The following table summarises outward shift of the neighbours and maximum shift of a host atom for 7 point defects in crystals that contain tin. The values were computed in VASP at the rev-vdW-DF2 level.

| crystal | crystal structure | defect | mean outward shift of neighbours (Å) | max. shift of a host atom (Å) |
|---|---|---|---|---|
| Sc2SnTe4 | R-3m | Sc-on-Sn antisite, cell of 28 atoms | -0.135 | 0.1 |
| SnPbTeSe | P4/nmm | Pb-on-Te antisite, cell of 32 atoms | -0.032 | 0.1 |
| Mo3SnS8 | P-6m2 | S vacancy (site 1 of 4), cell of 35 atoms | 0.031 | 0.1 |
| MgSn3O4 | I4mm | Mg-on-Sn antisite (site 2 of 2), cell of 32 atoms | 0.067 | 0.1 |
| Pt2SnSe6 | P-3m1 | Sn-on-Pt antisite, cell of 36 atoms | 0.173 | 0.2 |
| GeSn2Se6 | P-31m | Sn-on-Se antisite, cell of 27 atoms | 0.212 | 0.7 |
| SnPbO2 | P4/nmm | Sn vacancy, cell of 31 atoms | 0.285 | 0.3 |

Crystals with a larger maximum shift of a host atom tend to have a larger outward shift of the neighbours as well, though not without exceptions. The tendency does not hold for the Sn-on-Se antisite in GeSn2Se6 compared with the Sn vacancy in SnPbO2. With maximum shift of a host atom values of 0.7 Å and 0.3 Å, their outward shifts of the neighbours are 0.212 Å and 0.285 Å, so the outward shift of the neighbours of the Sn-on-Se antisite in GeSn2Se6 is smaller. At the ends of the range of the outward shift of the neighbours stand the Sn vacancy in SnPbO2 (0.285 Å) and the Sc-on-Sn antisite in Sc2SnTe4 (-0.135 Å).